### Table of volume per atom and density for crystals of three elements

We calculated the volume per atom and density of 18 crystals of three elements with PBEsol, using CP2K 2026.2. The table collects the results. The mean atomic mass is read off the formula. It is not an output of the calculations.

| crystal | structure | volume per atom (Å³) | density (g/cm³) | mean atomic mass (u) |
|---|---|---|---|---|
| GaAl3N4 | Pm-3m | 8.70 | 4.930 | 25.84 |
| LiGaC | P6_3/mmc | 12.25 | 4.005 | 29.56 |
| Sc2ZnO4 | spinel | 11.83 | 4.399 | 31.33 |
| Sc3S2N | Immm | 15.13 | 3.896 | 35.50 |
| ZnMoO4 | P2/c | 10.94 | 5.702 | 37.55 |
| GeSnO4 | C2 | 18.78 | 3.763 | 42.56 |
| Co2PdSi6 | P-3m1 | 13.62 | 5.321 | 43.64 |
| BaZnF4 | R-3m | 15.12 | 5.101 | 46.45 |
| GaInN2 | P-4m2 | 13.55 | 6.514 | 53.14 |
| LuGaO3 | C2/m | 12.04 | 8.074 | 58.54 |
| RbK3Se2 | P6/mmm | 40.20 | 2.483 | 60.12 |
| HfSnO4 | I4_1/amd | 12.94 | 7.726 | 60.20 |
| SrPd2Si2 | I4/mmm | 18.27 | 6.484 | 71.33 |
| LuYN2 | P-3m1 | 13.72 | 8.833 | 72.97 |
| LuInN2 | P4/mmm | 13.05 | 10.110 | 79.45 |
| LiMgBi | half-Heusler | 23.70 | 5.611 | 80.08 |
| CoWSi | half-Heusler | 13.93 | 10.760 | 90.29 |
| CdPbP2 | R3m | 27.54 | 5.753 | 95.39 |

The density ranges from 2.483 g/cm³ for RbK3Se2 up to 10.760 g/cm³ for CoWSi. Crystals with a higher mean atomic mass mostly have a higher density too.

Compare RbK3Se2 and ZnMoO4. The mean atomic mass of RbK3Se2 is higher, 60.12 u against 37.55 u, but its density is lower: 2.483 g/cm³ against 5.702 g/cm³. Heavier atoms would raise the density of RbK3Se2, but they are spread out more, 40.20 Å³ per atom against 10.94 Å³ for ZnMoO4. Since density is mean atomic mass over volume per atom, RbK3Se2 ends up the less dense crystal. LiMgBi and LuGaO3 also break the tendency. LiMgBi has the higher mean atomic mass of the two, 80.08 u against 58.54 u, while its density of 5.611 g/cm³ is lower than the 8.074 g/cm³ of LuGaO3. Why is LiMgBi less dense than LuGaO3 when its atoms are heavier? Density is mean atomic mass divided by volume per atom, and the volume per atom of LiMgBi is 23.70 Å³, against 12.04 Å³ for LuGaO3. That larger volume decides it. Of the crystals here, 3 contain lutetium. The density averages 9.006 g/cm³ among them and 5.497 g/cm³ among the rest.